Calculated electron affinity, ionisation energy and band gap of sheets that contain sulfur

In this example we computed the electron affinity, ionisation energy and band gap of 12 sheets that contain sulfur. Every calculation used WC and was run in GPAW. As a first step, done beforehand, the crystal structures had been relaxed with PBEsol.

| crystal | electron affinity (eV) | ionisation energy (eV) | band gap (eV) |
|---|---|---|---|
| PbS | 2.9 | 4.409 | 1.5 |
| SnS | 3.2 | 4.461 | 1.2 |
| Ge4SeS3 | 3.5 | 4.603 | 1.1 |
| Ge2SeS | 3.5 | 4.538 | 1.1 |
| Ge4Se3S | 3.5 | 4.460 | 0.9 |
| Ga2SeS | 3.8 | 6.015 | 2.2 |
| In2SeS | 4.4 | 6.165 | 1.7 |
| CdS | 4.5 | 5.226 | 0.8 |
| CdBiS2Cl | 4.6 | 5.827 | 1.2 |
| MnBi2S4 | 4.7 | 5.458 | 0.8 |
| ZnBi2S4 | 4.9 | 6.005 | 1.1 |
| CdBi2S4 | 5.1 | 6.164 | 1.0 |

As a rule, a larger electron affinity went along with a higher ionisation energy in this table. The rule was a tendency, and it had exceptions. The trend did not hold for every pair. MnBi2S4 had the larger electron affinity (4.7 eV against 3.8 eV), yet its ionisation energy (5.458 eV) was lower than that of Ga2SeS (6.015 eV). Of all the crystals, CdBi2S4 had the largest electron affinity (5.1 eV), while PbS had the smallest (2.9 eV).